So what we're looking at is mean nearest-neighbour distance and band gap for 16 crystals of space group C2/m that contain silicon, all calculated with PBEsol in SIESTA 5.4.2. One thing to keep in mind: PBEsol band gaps usually fall short of measured values.

| crystal | mean nearest-neighbour distance (Å) | band gap (eV) |
|---|---|---|
| SiO2 | 1.782 | 5.508 |
| Lu2Si2O7 | 1.741 | 4.628 |
| La2Si2O7 | 1.782 | 4.548 |
| Sc2Ga2SiO8 | 1.853 | 3.115 |
| La4SiO8 | 2.130 | 2.585 |
| Si4Ge | 2.372 | 0.502 |
| Si5Sn | 2.392 | 0.236 |
| Si | 2.346 | 0.174 |
| NbW3Si8 | 2.618 | 0.000 |
| SiGeSn | 2.461 | 0.000 |
| W3MoSi8 | 2.598 | 0.000 |
| Na2CoSiO4 | 1.974 | 0.000 |
| Si5C | 2.075 | 0.000 |
| NbW2Si4Ge2 | 2.626 | 0.000 |
| TaW3Si8 | 2.618 | 0.000 |
| VW2Si4Ge2 | 2.584 | 0.000 |

The mean nearest-neighbour distance spans from 1.741 Å for Lu2Si2O7 up to 2.626 Å for NbW2Si4Ge2. If you sort by band gap, the mean nearest-neighbour distance mostly goes down, so a larger band gap tends to come with a smaller mean nearest-neighbour distance.

Not every crystal fits, though. Si5Sn has a band gap of 0.236 eV against 0.000 eV for Na2CoSiO4, but its mean nearest-neighbour distance, at 2.392 Å, is larger than the 1.974 Å of Na2CoSiO4. Going by the trend, Si4Ge has the larger band gap, 0.502 eV against 0.000 eV for Si5C, so one would expect the usual ordering in mean nearest-neighbour distance. It does not hold here either, since 2.372 Å for Si4Ge is larger than 2.075 Å for Si5C.